Calculated distance to the site's neighbours, density of states near the Fermi level and change in volume per atom of iron-doped crystals that contain iridium

Below are 10 iron-doped crystals that contain iridium. For each, distance to the site's neighbours, density of states near the Fermi level and change in volume per atom were calculated with PBEsol, using VASP.

```
crystal     crystal structure                      defect  mean distance to neighbours (Å)  DOS within 0.4 eV of the Fermi level (states/eV per atom)  change in volume (%)
CoIrSi4                  R-3m  Fe-doped, cell of 24 atoms                           2.3097                                                      0.380                −2.489
TaIrSi                   Pnma  Fe-doped, cell of 24 atoms                           2.3279                                                      0.373                −1.215
IrO2                 P4_2/mnm  Fe-doped, cell of 24 atoms                           1.9107                                                      0.492                −2.165
Al4Co2NiIr             P4/mmm  Fe-doped, cell of 32 atoms                           2.6340                                                      0.414                −0.308
Zn11Ir2                 I-43m  Fe-doped, cell of 26 atoms                           2.5868                                                      0.340                −1.176
Al4Co2CuIr               R-3m  Fe-doped, cell of 32 atoms                           2.4577                                                      0.445                −0.825
PtIrMo6                  Pm-3  Fe-doped, cell of 32 atoms                           2.7204                                                      1.005                −0.577
V6CoIr                   Pm-3  Fe-doped, cell of 32 atoms                           2.5918                                                      0.879                 0.025
Ir                        fcc  Fe-doped, cell of 27 atoms                           2.6823                                                      0.895                −0.742
IrRu                     R-3m  Fe-doped, cell of 32 atoms                           2.6715                                                      0.949                −0.443
```

The density of states near the Fermi level is highest for Fe-doped PtIrMo6 (1.005 states/eV per atom) and lowest for Fe-doped Zn11Ir2 (0.340 states/eV per atom). A larger distance to the site's neighbours mostly goes with a higher density of states near the Fermi level. Compare Fe-doped Zn11Ir2 and Fe-doped IrO2. For Fe-doped Zn11Ir2, the distance to the site's neighbours is 2.5868 Å, for Fe-doped IrO2 it is 1.9107 Å. So the distance to the site's neighbours of Fe-doped Zn11Ir2 is larger. But the density of states near the Fermi level of Fe-doped Zn11Ir2, 0.340 states/eV per atom, is lower than that of Fe-doped IrO2, 0.492 states/eV per atom. The distance to the site's neighbours is almost equal for Fe-doped Zn11Ir2 (2.5868 Å) and Fe-doped V6CoIr (2.5918 Å). The density of states near the Fermi level is not: 0.340 states/eV per atom for Fe-doped Zn11Ir2, 0.879 states/eV per atom for Fe-doped V6CoIr.